Calculations with PW91 in Quantum ESPRESSO gave the lattice parameter c and density of 13 crystals with the wurtzite structure shown in the table. Mean atomic mass is derived from the formula, not from the calculations.

```
crystal  c (Å)  density (g/cm³)  mean atomic mass (u)
CdTe     7.650            5.532                120.00
InSb     7.681            5.418                118.29
GaSb     7.204            5.335                 95.74
CdSe     7.138            5.381                 95.69
AlSb     7.215            4.114                 74.37
InP      6.904            4.575                 72.90
InN      5.791            6.657                 64.41
AlAs     6.642            3.602                 50.95
BAs      5.612            5.094                 42.87
GaN      5.239            5.929                 41.87
ZnO      5.286            5.507                 40.69
AlN      5.022            3.196                 20.49
SiC      5.077            3.166                 20.05
```

Crystals with a larger lattice parameter c tend to have a higher mean atomic mass. The tendency does not hold for InSb compared with CdTe. Although InSb has the larger lattice parameter c (7.681 Å, against 7.650 Å for CdTe), its mean atomic mass of 118.29 u is lower than the 120.00 u of CdTe.